Results for crystals of space group P-3m1: maximum atomic spin moments

In the table, calculated values of the maximum atomic spin moments are given for 8 crystals of space group P-3m1. The calculations were performed with the unnamed code at the HSE06 level. The crystal structures had been relaxed beforehand with PBEsol. Unlike the other quantities, the mean atomic mass follows from the composition alone and was not obtained from the calculations.

\begin{tabular}{lrr}
\hline
crystal & max. spin moment of an atom (μB) & mean atomic mass (u) \\
\hline
Na2MnN2 & 2.9 & 26 \\
CrMo3N4 & 2.3 & 49 \\
MnAg2N2 & 2.8 & 60 \\
Gd2O3 & 6.9 & 72 \\
CrFeSe2 & 3.2 & 66 \\
CrNiSe2 & 3.2 & 67 \\
Fe2Si & 3.0 & 47 \\
Ba2TiMnSe6 & 3.5 & 85 \\
\hline
\end{tabular}

Where the maximum atomic spin moment is larger, the mean atomic mass is mostly higher too. Na2MnN2 goes against this: its maximum atomic spin moment is larger than that of CrMo3N4 (2.9 μB against 2.3 μB), yet its mean atomic mass is lower (26 u against 49 u).